Each row gives the calculated outward shift of the neighbours, maximum shift of a host atom and gap between filled and empty levels for one of 14 point defects in crystals that contain tungsten. The calculations used r2SCAN+D3(BJ), run in the unnamed code.

```
crystal,crystal structure,defect,mean outward shift of neighbours (Å),max. shift of a host atom (Å),gap between filled and empty levels (eV)
WMo3Se6S2,Cm,"Mo vacancy (site 1 of 3), cell of 23 atoms",0.019,0.50,0.162
W2Mo3Se7S3,Cm,"W vacancy (next to 2 S and 4 Se), cell of 29 atoms",0.044,0.47,0.074
W2Mo2TeS7,P3m1,"Mo vacancy (site 1 of 2), cell of 35 atoms",0.024,0.34,0.436
W2Mo2Se3S5,P3m1,"W vacancy (next to 6 S), cell of 35 atoms",0.031,0.31,0.000
W4Se5S3,Cm,"S-on-W antisite (site 4 of 4), cell of 24 atoms",0.039,0.12,0.102
W2MoSeS5,–,"S-on-W antisite (next to 5 S and 1 Se), sheet, cell of 27 atoms",0.051,0.12,0.400
W2Se3S,P3m1,"Se vacancy (site 1 of 3), cell of 23 atoms",-0.076,0.09,0.682
WSeS,Pm,"Se vacancy (site 3 of 4), cell of 23 atoms",-0.073,0.09,0.687
WMo3Se8,P-6m2,"Se vacancy (site 1 of 4), cell of 35 atoms",-0.084,0.09,0.816
WMoSe2S2,P3m1,"Se vacancy (site 2 of 4), cell of 35 atoms",-0.064,0.07,0.479
WMoS4,P-3m1,"S-on-W antisite, cell of 48 atoms",0.024,0.07,0.296
W3MoS8,P-6m2,"S vacancy (site 2 of 4), cell of 47 atoms",-0.046,0.05,0.512
WS2,P6_3/mmc,"S vacancy, +2.4% biaxial strain in the (0001) plane, cell of 23 atoms",-0.037,0.04,0.316
WMo3S8,Imm2,"S vacancy (site 2 of 4), cell of 23 atoms",-0.025,0.04,0.248
```

Crystals with a larger outward shift of the neighbours tend to have a smaller gap between filled and empty levels. An exception is the S-on-W antisite in W2MoSeS5. With a larger outward shift of the neighbours than the Mo vacancy in WMo3Se6S2 (0.051 Å and 0.019 Å), it has the larger gap between filled and empty levels (0.400 eV and 0.162 eV). The largest gap between filled and empty levels in the table belongs to the Se vacancy in WMo3Se8 (0.816 eV), the smallest to the W vacancy in W2Mo2Se3S5 (0.000 eV).